For 13 crystals of 5 elements I calculated the effective hole mass and band gap with SCAN, running the calculations in VASP. The results are in the table that follows. For the structures themselves I relied on a prior relaxation with PBEsol.

| crystal | structure | hole mass (mₑ) | band gap (eV) |
|---|---|---|---|
| NaLiTaNbO6 | R3 | 2.8 | 3.61 |
| BaSrC4S4N4 | C2 | 2.0 | 4.14 |
| YScTaNbO8 | P2 | 2.0 | 4.14 |
| La3Y3TaNbO14 | P1 | 1.9 | 3.58 |
| YAlGaBiO6 | R3 | 1.6 | 3.25 |
| NaTiSnBiO6 | R3 | 1.5 | 2.59 |
| BaSrZrTiO6 | Pmmm | 1.3 | 2.75 |
| Zn6AlGa2BN8 | P1 | 1.1 | 1.01 |
| Sc2Al2GaInN6 | P1 | 0.7 | 2.48 |
| Zn4SiGe2SnN8 | P1 | 0.6 | 2.02 |
| Rb2CaSnBrCl5 | Amm2 | 0.4 | 2.82 |
| HfTiSnPbO6 | F-43m | 0.4 | 2.45 |
| Y2Sc4AlGaN8 | Fmmm | 0.4 | 0.83 |

Averaged over the 3 crystals that contain niobium, the effective hole mass is 2.2 mₑ, compared with 1.0 mₑ for the remaining crystals. A larger band gap usually goes with a larger effective hole mass here. Compare Rb2CaSnBrCl5 with Zn6AlGa2BN8. Although Rb2CaSnBrCl5 has the larger band gap, 2.82 eV against 1.01 eV, its effective hole mass of 0.4 mₑ is smaller than that of Zn6AlGa2BN8, 1.1 mₑ.